For 7 crystals that contain indium, volume per atom, formation energy and density were calculated with PBEsol, using the unnamed plane-wave code. The results are collected below.

```
crystal             volume per atom (Å³)  formation energy (eV/atom)  density (g/cm³)
Cs2InPBr6 (P4/mmm)                32.754                      -1.132            4.517
Al2In2Sb3As (Amm2)                30.085                      -0.123            4.994
InSe (I4/mcm)                     26.423                      -0.414            6.089
LaInO (P4/nmm)                    23.084                      -2.117            6.468
In4SbPN2 (Cm)                     21.835                       0.207            6.084
AlIn4Sb2N3 (Cm)                   19.603                      -0.091            6.538
InBi2N3 (P-3m1)                   15.200                       0.552           10.466
```

- Crystals with higher formation energies mostly have smaller volumes per atom.
- The trend does not always hold. Al2In2Sb3As has a higher formation energy than LaInO (-0.123 eV/atom against -2.117 eV/atom), yet its volume per atom is larger: 30.085 Å³ compared with 23.084 Å³.
- Averaged over the 3 crystals that contain nitrogen, the formation energy is 0.223 eV/atom. For the remaining crystals it is -0.947 eV/atom.
- No crystal in the table exceeds the formation energy of InBi2N3, 0.552 eV/atom, and none falls below that of LaInO, -2.117 eV/atom.